**Transverse speed of sound and formation energy of crystals of space group P4/mmm**

Here you will find calculated values of the transverse speed of sound and formation energy for 9 crystals of space group P4/mmm. The calculations were done with SevenNet-0 in SevenNet. The column with the mean atomic mass is derived from the formula of each crystal rather than calculated.

\begin{tabular}{lrrr}
\hline
crystal & mean atomic mass (u) & transverse speed of sound (km/s) & formation energy (eV/atom) \\
\hline
FeNi6Pt & 75.39 & 2.300 & -0.005 \\
NiSiGe & 53.14 & 1.925 & -0.305 \\
HfTiN2 & 63.59 & 3.426 & -1.778 \\
BaCaHf2O6 & 63.04 & 3.491 & -3.355 \\
TaAlRu2 & 102.52 & 2.229 & -0.638 \\
Ba2ScBiO6 & 62.46 & 3.187 & -2.416 \\
K2TaNbO6 & 44.80 & 4.357 & -2.586 \\
Ba2LiGaO4 & 51.91 & 2.510 & -2.142 \\
TaNbW2 & 160.38 & 1.689 & -0.170 \\
\hline
\end{tabular}

In most cases, a crystal whose formation energy is higher has a transverse speed of sound that is lower, although there are exceptions. Compare FeNi6Pt with NiSiGe. Although FeNi6Pt has the higher formation energy (-0.005 eV/atom, against -0.305 eV/atom for NiSiGe), its transverse speed of sound of 2.300 km/s is higher than the 1.925 km/s of NiSiGe.

K2TaNbO6 has the highest transverse speed of sound in this set, 4.357 km/s, while TaNbW2 has the lowest, 1.689 km/s. For the 4 crystals in the table that contain oxygen, the transverse speed of sound averages 3.386 km/s, while the remaining crystals average 2.314 km/s.